Crystals of space group I-4m2 that contain phosphorus compared by transverse speed of sound, band gap and elastic constant C33

Here are 11 crystals of space group I-4m2 that contain phosphorus with their transverse speed of sound, band gap and elastic constant C33, all calculated with LDA in CP2K.

\begin{tabular}{lrrr}
\hline
crystal & transverse speed of sound (km/s) & band gap (eV) & C33 (GPa) \\
\hline
GaIn2Bi2P & 1.8 & 0.00 & 71.4 \\
GaIn2Sb2P & 2.3 & 0.00 & 83.6 \\
AlIn2Sb2P & 2.4 & 0.25 & 83.0 \\
GaIn2As2P & 2.5 & 0.00 & 99.6 \\
Ga2InAs2P & 2.8 & 0.32 & 112.2 \\
Al2TlP3 & 3.0 & 1.12 & 109.8 \\
Ga2CuPS2 & 3.2 & 0.37 & 131.1 \\
Al2InAsP2 & 3.3 & 1.44 & 113.2 \\
Al5As2P3 & 3.9 & 1.39 & 124.2 \\
Al3AsP2 & 4.0 & 1.41 & 125.6 \\
AlB2AsP2 & 5.2 & 0.51 & 257.3 \\
\hline
\end{tabular}

The elastic constant C33 ranges from 71.4 GPa for GaIn2Bi2P up to 257.3 GPa for AlB2AsP2. I see a tendency for the elastic constant C33 to be higher in crystals whose transverse speed of sound is higher. Al5As2P3 and Ga2CuPS2 go against this: Al5As2P3 has the higher transverse speed of sound (3.9 km/s against 3.2 km/s), yet its elastic constant C33 is lower, 124.2 GPa against 131.1 GPa.

The band gaps here come from LDA, which usually underestimates them compared with measurement.